# Densities of states near the Fermi level in a set of crystals that contain indium

For 8 crystals that contain indium, the densities of states near the Fermi level were obtained from SCAN calculations carried out with VASP, and the results are collected in the following table. All calculations start from geometries that had been relaxed with PBEsol. The mean atomic mass given in the table is derived from the composition rather than from the calculations.

```
crystal             DOS within 0.2 eV of the Fermi level (states/eV per atom)  mean atomic mass (u)
Lu6ZnInC2 (P4/mmm)                                                      0.631                125.40
InCo3Au3Sn (Pmm2)                                                       0.426                125.15
In2CuTe4 (I-4)                                                          0.498                114.80
InSbTe2Se (Imm2)                                                        0.393                114.15
ZnInNiBi (P3m1)                                                         0.373                111.97
Ga2InSb2As (P3m1)                                                       0.074                 95.45
InAs (P4/mmm)                                                           0.476                 94.87
Zr3InN4 (Pm-3m)                                                         0.278                 55.57
```

The density of states near the Fermi level ranges from 0.074 states/eV per atom for Ga2InSb2As to 0.631 states/eV per atom for Lu6ZnInC2. As a rule, those crystals whose density of states near the Fermi level is higher also have a mean atomic mass that is higher. An exception is InAs compared with InSbTe2Se. Its density of states near the Fermi level is higher: 0.476 states/eV per atom versus 0.393 states/eV per atom. Its mean atomic mass is lower: 94.87 u versus 114.15 u.